The table lists the mean nearest-neighbour distance and maximum zone-centre phonon frequency without LO shift of 16 crystals that contain arsenic, calculated with PET-OMat-S in UPET. The mean atomic mass in the table follows from the formula and is not a calculated result. These results do not establish that every crystal listed can be synthesised. Some are known only as calculated structures.

| crystal | mean atomic mass (u) | mean nearest-neighbour distance (Å) | max. phonon at Γ, no LO shift (cm⁻¹) |
|---|---|---|---|
| Hf4As4C (I4/mmm) | 114.0 | 2.51 | 348.08 |
| Ga4InSb4As (R3m) | 95.6 | 2.67 | 211.54 |
| In7As6P (R3) | 91.7 | 2.65 | 287.96 |
| Zn2HgAsP (P4mm) | 87.4 | 2.55 | 230.95 |
| Ga3In2SbAs4 (Cm) | 86.0 | 2.54 | 238.45 |
| Ge2As2Te3S2 (Cm) | 82.4 | 2.52 | 330.05 |
| AlGa4Sb3As2 (R3m) | 82.1 | 2.57 | 321.25 |
| Ga3AlAs4 (P-43m) | 67.0 | 2.49 | 341.09 |
| Fe2AsBr (R-3m) | 66.6 | 2.51 | 286.84 |
| GaNi2As (Pmc2_1) | 65.5 | 2.36 | 272.95 |
| AlGa2As3 (Imm2) | 65.2 | 2.48 | 345.65 |
| ZnSiAs2 (I-42d) | 60.8 | 2.42 | 382.04 |
| AlIn2AsN2 (P3m1) | 59.9 | 2.15 | 553.96 |
| Al2GaAs3 (Cmcm) | 58.1 | 2.50 | 335.75 |
| Si3As4 (P31c) | 54.8 | 2.39 | 403.92 |
| Al4As3P (P-43m) | 45.5 | 2.43 | 385.50 |

The table shows a tendency for the maximum zone-centre phonon frequency without LO shift to decrease as the mean nearest-neighbour distance increases. Counter to this tendency, the maximum zone-centre phonon frequency without LO shift of Hf4As4C (348.08 cm⁻¹) is higher than that of GaNi2As (272.95 cm⁻¹), even though the mean nearest-neighbour distance of Hf4As4C is larger (2.51 Å vs 2.36 Å). Among the 3 crystals that contain antimony, the mean maximum zone-centre phonon frequency without LO shift is 257.08 cm⁻¹, against 346.52 cm⁻¹ for all other entries. AlIn2AsN2 has the highest maximum zone-centre phonon frequency without LO shift in the table, at 553.96 cm⁻¹, and Ga4InSb4As the lowest, at 211.54 cm⁻¹.